We calculated the mean nearest-neighbour distance and work function of 12 films that contain copper with r2SCAN, using the unnamed plane-wave code. The values are collected below.

| crystal | crystal structure | film | mean nearest-neighbour distance (Å) | work function (eV) |
|---|---|---|---|---|
| Hf4ZnCuPt2(110) | – | 9 Å, Zn at the surface | 2.77 | 4.3 |
| Ta10CuRuW8(110) | – | 9 Å, Cu at the surface | 2.70 | 4.8 |
| Al2Cu3Sn10(110) | – | 8 Å, Al at the surface | 2.62 | 4.3 |
| CuSn4(110) | – | 8 Å, Sn at the surface | 2.61 | 4.2 |
| Al6CuIrMo(100) | I4mm | 8.0 Å | 2.49 | 4.4 |
| AlCu8(100) | I4/mmm | 7.6 Å | 2.47 | 4.5 |
| Ti2Al7Cu9(100) | – | 9 Å, Ti at the surface | 2.47 | 3.7 |
| AlCu(100) | C2/m | 15.9 Å | 2.44 | 4.0 |
| Al4Cu3Ir2(100) | – | 9 Å, Ir at the surface | 2.37 | 5.0 |
| NiCu2(110) | fluorite | 5.6 Å | 2.31 | 4.8 |
| Co2CuAgSi4(010) | – | 11 Å, Ag at the surface | 2.30 | 3.5 |
| MgCuO3(0001) | R-3 | 18.2 Å | 1.91 | 7.7 |

The work function and the mean nearest-neighbour distance show no clear relation in this table.